## Mean nearest-neighbour distance and formation energy across a set of crystals of space group I4_1md that contain oxygen

For this exercise we calculated the mean nearest-neighbour distance and formation energy of 13 crystals of space group I4_1md that contain oxygen with MACE-MPA-0+D3(BJ), using MACE, and collected the results in the table. Unlike the other values, the mean atomic mass needs no calculation beyond the formula.

| crystal | mean nearest-neighbour distance (Å) | mean atomic mass (u) | formation energy (eV/atom) |
|---|---|---|---|
| ZrSiO4 | 1.818 | 31 | -3.042 |
| TaAlO4 | 1.918 | 45 | -3.121 |
| GeSnO4 | 1.924 | 43 | -1.869 |
| YAgSeO | 2.352 | 73 | -1.559 |
| HfTiO4 | 1.975 | 48 | -3.465 |
| TiSnO4 | 1.975 | 38 | -2.535 |
| ScAgSeO | 2.231 | 62 | -1.480 |
| HfSiO4 | 1.812 | 45 | -3.183 |
| LuAgSeO | 2.300 | 94 | -1.581 |
| TiSiO4 | 1.799 | 23 | -3.003 |
| SnSiO4 | 1.814 | 35 | -2.294 |
| SiGeO4 | 1.792 | 27 | -2.383 |
| GdAgSeO | 2.351 | 90 | -1.586 |

The mean nearest-neighbour distance is largest for YAgSeO, at 2.352 Å, and smallest for SiGeO4, at 1.792 Å. In most cases, the crystal with the larger mean nearest-neighbour distance also has the higher mean atomic mass. A counterexample is found in TiSnO4 and TaAlO4: 1.975 Å against 1.918 Å in mean nearest-neighbour distance, so TiSnO4 has the larger mean nearest-neighbour distance, but 38 u against 45 u in mean atomic mass, so its mean atomic mass is lower. ZrSiO4 and HfSiO4 likewise do not follow the pattern, because ZrSiO4 combines the larger mean nearest-neighbour distance (1.818 Å versus 1.812 Å) with a mean atomic mass that is lower (31 u versus 45 u). The series TiSiO4 1.799 Å, ZrSiO4 1.818 Å, HfSiO4 1.812 Å changes only one element, down the same group, yet the mean nearest-neighbour distance shows no steady trend.